### Table of density of states near the Fermi level and surface energy for films that contain sulfur

In this experiment 10 films that contain sulfur were calculated with PBEsol in SIESTA, and their density of states near the Fermi level and surface energy are set out below.

```json
[
  {"crystal": "NbPS(001)", "crystal structure": "Immm", "film": "17.9 Å", "DOS within 0.2 eV of the Fermi level (states/eV per atom)": 0.4, "surface energy (J/m²)": 1.5},
  {"crystal": "TaSnS2(11-20)", "crystal structure": "P6_3/mmc", "film": "6.6 Å", "DOS within 0.2 eV of the Fermi level (states/eV per atom)": 0.3, "surface energy (J/m²)": 1.3},
  {"crystal": "V2SeS(100)", "crystal structure": "Pmmn", "film": "6.4 Å", "DOS within 0.2 eV of the Fermi level (states/eV per atom)": 1.1, "surface energy (J/m²)": 1.2},
  {"crystal": "NiS(11-20)", "crystal structure": "R3m", "film": "4.7 Å", "DOS within 0.2 eV of the Fermi level (states/eV per atom)": 0.7, "surface energy (J/m²)": 1.0},
  {"crystal": "Pt2TeS(010)", "crystal structure": "P2_1/m", "film": "3.8 Å", "DOS within 0.2 eV of the Fermi level (states/eV per atom)": 0.6, "surface energy (J/m²)": 0.9},
  {"crystal": "TaHgS2(11-20)", "crystal structure": "R-3m", "film": "6.6 Å", "DOS within 0.2 eV of the Fermi level (states/eV per atom)": 0.4, "surface energy (J/m²)": 0.8},
  {"crystal": "LaS(001)", "crystal structure": "rock salt", "film": "14.5 Å", "DOS within 0.2 eV of the Fermi level (states/eV per atom)": 0.5, "surface energy (J/m²)": 0.7},
  {"crystal": "TiCr2S4(001)", "crystal structure": "C2/m", "film": "15.8 Å", "DOS within 0.2 eV of the Fermi level (states/eV per atom)": 0.6, "surface energy (J/m²)": 0.5},
  {"crystal": "Ni2SeS(11-20)", "crystal structure": "P-6m2", "film": "3.5 Å", "DOS within 0.2 eV of the Fermi level (states/eV per atom)": 1.0, "surface energy (J/m²)": 0.4},
  {"crystal": "YTi2S4I(101)", "crystal structure": "P4/mmm", "film": "12.4 Å", "DOS within 0.2 eV of the Fermi level (states/eV per atom)": 0.4, "surface energy (J/m²)": 0.3}
]
```

The density of states near the Fermi level and the surface energy show no evident connection here. The highest surface energy belongs to NbPS(001) (1.5 J/m²) and the lowest to YTi2S4I(101) (0.3 J/m²).